# Data on crystals of three elements: density and volume per atom

All density and volume per atom values for the 8 crystals of three elements below were calculated in the unnamed plane-wave code at the PBE level.

| crystal | structure | density (g/cm³) | volume per atom (Å³) |
|---|---|---|---|
| PtBH4 | F-43m | 7.60 | 7.64 |
| MnAl2B3 | Cmcm | 4.22 | 9.27 |
| MgAl2O4 | spinel | 3.47 | 9.73 |
| FeCo3Ge4 | R3 | 8.66 | 12.54 |
| ZrZnN | Cmmm | 6.58 | 14.35 |
| TaTlO2 | P6/mmm | 9.60 | 18.04 |
| BeCd2S3 | Cc | 4.27 | 21.37 |
| BaCdCl4 | I-42m | 3.36 | 32.24 |

At one end of the range stands BaCdCl4, whose volume per atom of 32.24 Å³ is the largest in the table, and at the other end PtBH4, with 7.64 Å³. Across these entries, the volume per atom does not follow the density in any recognizable way. Mass and volume combine into density in a simple way: the mean atomic mass divided by the volume per atom, which for u and Å³ becomes g/cm³ after multiplication by 1.6605. MnAl2B3 and BeCd2S3 nearly match in density, at 4.22 g/cm³ and 4.27 g/cm³, but not in volume per atom, where they give 9.27 Å³ and 21.37 Å³.